**Surface energy and mean nearest-neighbour distance of films with (100) faces**

The 11 films with (100) faces in the following table were each treated with PBEsol in VASP, and the table shows the calculated surface energy and mean nearest-neighbour distance.

```
crystal	crystal structure	film	surface energy (J/m²)	mean nearest-neighbour distance (Å)
In6Sn(100)	C2/m	11.2 Å	0.505	3.1732
TiPt(100)	Pmma	13.7 Å	2.066	2.6577
CaIn(100)	I4/mmm	7.3 Å	0.934	3.1429
Ga2InN3(100)	Cmc2_1	5.0 Å	1.800	1.9017
Ga2InSb2As(100)	I-4m2	11.0 Å	0.291	2.8093
BaSrBi(100)	I4/mmm	7.6 Å	0.442	3.4548
Al3Ga2As3P2(100)	Imm2	5.9 Å	0.881	2.3977
B3P2N(100)	Imm2	4.5 Å	1.651	1.6537
Sc4AlN5(100)	C2/m	9.0 Å	3.589	2.0383
InPd2(100)	Pnma	8.4 Å	1.398	2.6808
Co5Ru(100)	C2/m	12.2 Å	2.583	2.4329
```

As the mean nearest-neighbour distance becomes larger, the surface energy mostly becomes lower, with some exceptions. Co5Ru(100) and B3P2N(100) go against this tendency. The mean nearest-neighbour distance is larger for Co5Ru(100) (2.4329 Å) than for B3P2N(100) (1.6537 Å), whereas the surface energy of Co5Ru(100), 2.583 J/m², is higher than that of B3P2N(100), 1.651 J/m². A similar mean nearest-neighbour distance does not imply a similar surface energy. For Al3Ga2As3P2(100) and Co5Ru(100) the mean nearest-neighbour distances are 2.3977 Å and 2.4329 Å, whereas the surface energies are 0.881 J/m² and 2.583 J/m². The mean nearest-neighbour distance ranges from 1.6537 Å for B3P2N(100) to 3.4548 Å for BaSrBi(100).